Results for films that contain germanium: work function and surface energy

Calculations with PBE in CP2K 2026.2 have given us the work function and surface energy of 16 films that contain germanium, which are set out in the table below.

```
crystal          crystal structure    film  work function (eV)  surface energy (J/m²)
Pd2Pt4Ge3(010)                Amm2  11.5 Å                4.78                  1.294
PdPtSiGe(010)               Pmc2_1  12.3 Å                4.77                  1.696
RuGe(110)                CsCl type   4.3 Å                4.75                  1.401
SiGe2C(11-20)                 P3m1   9.0 Å                4.71                  0.635
Ni2SiGe(100)                Pmn2_1   6.8 Å                4.66                  1.620
NiRuGe2(100)                  P2_1   4.7 Å                4.58                  1.324
Re2SiGe(100)                  P2_1   9.7 Å                4.58                  1.867
NiPdGe(010)                   Amm2   5.5 Å                4.37                  1.537
Ni2Ge(10-10)              P6_3/mmc   3.5 Å                4.34                  1.435
TiPdGe(10-10)                P-62m   9.6 Å                4.22                  1.689
ZrTiSi3Ge(100)                  C2   8.7 Å                4.22                  1.498
TaGe2(0001)                 P6_222   4.5 Å                4.21                  1.553
Fe2SiGe(001)                  P2_1   9.2 Å                4.17                  1.654
HfTiSi2Ge2(110)               F222   8.7 Å                4.14                  1.854
HfGe2(001)                    Cmcm   7.5 Å                4.11                  1.154
LaCu2Ge2(100)               I4/mmm   6.4 Å                3.86                  1.263
```

The work function ranges from 3.86 eV for LaCu2Ge2(100) up to 4.78 eV for Pd2Pt4Ge3(010). We see no clear relation between the surface energy and the work function in this table. If we group together the 3 crystals that contain titanium, their mean work function comes to 4.19 eV, while the other crystals average 4.45 eV.